## Elastic constant C12, elastic constant C33, elastic constant C11 and minimum optical phonon frequency of crystals of space group R3m

The elastic constant C12, elastic constant C33, elastic constant C11 and minimum optical phonon frequency given here for 17 crystals of space group R3m were calculated, with PET-MAD-S 1.6 as the method and UPET as the code.

| crystal | C12 (GPa) | C33 (GPa) | C11 (GPa) | min. optical phonon at Γ (cm⁻¹) |
|---|---|---|---|---|
| ScTiCN | 107 | 472.2 | 449 | 196.03 |
| HfTi4CN4 | 141 | 424.0 | 460 | 106.24 |
| TiTaNb2N4 | 160 | 369.3 | 360 | 98.27 |
| CdGeN2 | 78 | 308.4 | 184 | 93.88 |
| VGe2Sb | 31 | 85.2 | 93 | 79.59 |
| Y2ClF | 41 | 82.9 | 97 | 72.21 |
| AlGa4As2P3 | 42 | 150.6 | 140 | 48.06 |
| SiGe9 | 39 | 125.7 | 120 | 43.85 |
| Si6Ge7Sn | 46 | 149.3 | 135 | 35.57 |
| In5As2P2N | 48 | 136.7 | 108 | 34.18 |
| GeBi2Te2Se2 | 28 | 42.2 | 52 | 31.75 |
| Al3Ga4Sb3As4 | 35 | 122.1 | 108 | 30.80 |
| SnPbBiAs | 49 | 29.0 | 36 | 27.43 |
| Mg2Cd4HgSe7 | 38 | 78.4 | 74 | 17.80 |
| Mg3Cd4Te6Se | 29 | 62.2 | 58 | 15.89 |
| Mg2Cd2HgTe5 | 30 | 59.2 | 54 | 14.77 |
| GeSn6Pb9 | 28 | 61.4 | 59 | 11.80 |

The elastic constant C12 and the elastic constant C33 broadly follow each other in this table: where one is higher, the other is mostly higher. Against the tendency, the elastic constant C33 of SnPbBiAs is lower than that of VGe2Sb (29.0 GPa against 85.2 GPa), even though SnPbBiAs has the higher elastic constant C12 (49 GPa against 31 GPa). Whether all of these crystals can be made is not something these calculations answer. Some of them exist only on paper.